Crystals of space group R-3c, calculated lattice thermal conductivity at 300 K and mean nearest-neighbour distance

Calculated values of lattice thermal conductivity at 300 K and mean nearest-neighbour distance for 7 crystals of space group R-3c follow. Method: PET-OMAD-S. Program: UPET. The mean atomic mass is taken from the formula, not from any calculation.

```
crystal	mean atomic mass (u)	lattice thermal conductivity at 300 K (W/(m K))	mean nearest-neighbour distance (Å)
MgCO3	17	16.6	1.452
LaAlO3	43	6.0	2.030
ZnCO3	25	4.7	1.453
GaF3	32	8.7	1.899
Ga2O3	37	13.7	1.931
CaCO3	20	3.1	1.503
GaCl3	44	1.9	2.383
```

Crystals with a higher mean atomic mass mostly have a larger mean nearest-neighbour distance. ZnCO3 and CaCO3 run against the tendency. ZnCO3 has the higher mean atomic mass, 25 u against 20 u, yet the smaller mean nearest-neighbour distance, 1.453 Å against 1.503 Å. Of these crystals, GaCl3 has the largest mean nearest-neighbour distance, at 2.383 Å, and MgCO3 the smallest mean nearest-neighbour distance, at 1.452 Å.